**Computed defect formation energy and gap between filled and empty levels for a set of point defects in crystals that contain silicon**

Below are 8 point defects in crystals that contain silicon with their defect formation energy and gap between filled and empty levels. Every value comes from a PBEsol calculation in SIESTA.

| crystal | crystal structure | defect | defect formation energy (eV) | gap between filled and empty levels (eV) |
|---|---|---|---|---|
| HfPtSi | Pnma | H interstitial, cell of 25 atoms | 0.1 | 0.000 |
| Si6GeSn | Pm | Si vacancy (site 2 of 6), cell of 31 atoms | 1.9 | 0.161 |
| Si | C2/m | Si vacancy (site 4 of 4), cell of 31 atoms | 2.5 | 0.165 |
| SiGe | Cm | Si vacancy (site 1 of 6), cell of 35 atoms | 2.9 | 0.000 |
| SiC | P6_3mc | C-on-Si antisite (site 3 of 3), cell of 48 atoms | 3.0 | 1.825 |
| SnSiO4 | Cmmm | O vacancy (next to 2 Si), +1.5% biaxial strain in the (001) plane, cell of 23 atoms | 3.3 | 2.060 |
| Si2GeN4 | P2_1/m | Ge interstitial, cell of 29 atoms | 4.9 | 0.469 |
| Si2SnO6 | C2 | Sn vacancy, cell of 35 atoms | 11.6 | 0.231 |

There is a tendency for the gap between filled and empty levels to be larger in crystals whose defect formation energy is higher. Compare the Sn vacancy in Si2SnO6 with the C-on-Si antisite in SiC: a higher defect formation energy for the Sn vacancy in Si2SnO6 (11.6 eV against 3.0 eV) comes with a smaller gap between filled and empty levels (0.231 eV against 1.825 eV).

Neutral defects only. The reference for exchanged atoms is the pure elements.